**Computed elastic constant C33, elastic constant C11, lattice parameter a and Poisson's ratio across crystals of space group P-4m2 that contain arsenic**

Calculated with PET-OMAD-S in UPET, the elastic constant C33, elastic constant C11, lattice parameter a and Poisson's ratio of 8 crystals of space group P-4m2 that contain arsenic are collected in the table below.

```
crystal      C33 (GPa)  C11 (GPa)  a (Å)  Poisson's ratio
Al4AsP3         115.01     141.88  3.905            0.279
Ga4AsP3         113.46     140.44  3.884            0.256
GaInAsP          94.42     116.01  4.068            0.282
In4AsP3          86.81     109.23  4.194            0.294
GaIn3As2P2       86.53     107.81  4.150            0.295
AlInAs2          84.85     106.89  4.152            0.294
In2AsP           83.21     103.48  4.229            0.294
LiIn3As2Se2      48.58      78.06  4.251            0.303
```

Where Poisson's ratio is higher, elastic constant C33 is usually lower. Against the tendency, GaIn3As2P2 shows a higher Poisson's ratio than In2AsP (0.295 vs. 0.294), while its elastic constant C33 is higher (86.53 GPa vs. 83.21 GPa).